## Calculated maximum gap near the Fermi level and defect formation energy for point defects in crystals that contain oxygen

The table below lists the maximum gap near the Fermi level and defect formation energy of 11 point defects in crystals that contain oxygen, calculated with PBEsol in VASP.

```
crystal      crystal structure                                     defect  max. gap near the Fermi level (eV)  defect formation energy (eV)
LuYSi2O7                    C2               Si vacancy, cell of 32 atoms                               3.921                          16.1
Al3InO6                     R3               In vacancy, cell of 39 atoms                               3.572                           7.8
ZrSiO4                  I4_1/a                O vacancy, cell of 23 atoms                               2.242                           5.8
Si3GeO8                   Cmmm  O vacancy (site 3 of 3), cell of 23 atoms                               3.510                           5.0
AlGaO3                      Cm  O vacancy (site 5 of 6), cell of 29 atoms                               2.746                           4.9
Ta2Cd2O7                 Fd-3m  O vacancy (4-fold site), cell of 43 atoms                               0.907                           3.7
Li16TaNbP8O                 R3          Cu interstitial, cell of 28 atoms                               1.428                           0.9
Zn3CdO4                   P3m1        Zn-on-Cd antisite, cell of 32 atoms                               0.245                          -1.2
ScAlCu2O4                 C2/m        Sc-on-Al antisite, cell of 32 atoms                               2.103                          -1.3
MgZn2CdO4                   Pm          Mg interstitial, cell of 33 atoms                               1.087                          -1.3
MgZn4O5                    I-4        Mg-on-Zn antisite, cell of 30 atoms                               1.256                          -2.4
```

On the whole, maximum gap near the Fermi level increases along with defect formation energy: where the defect formation energy is higher, the maximum gap near the Fermi level is usually larger too. Exceptions exist, such as the O vacancy in Ta2Cd2O7 compared with the Sc-on-Al antisite in ScAlCu2O4. The defect formation energy of the O vacancy in Ta2Cd2O7 (3.7 eV) is higher than that of the Sc-on-Al antisite in ScAlCu2O4 (-1.3 eV), but its maximum gap near the Fermi level (0.907 eV) is smaller than 2.103 eV. All defects are taken as neutral, with energies given relative to the pure elements as the source and sink of atoms.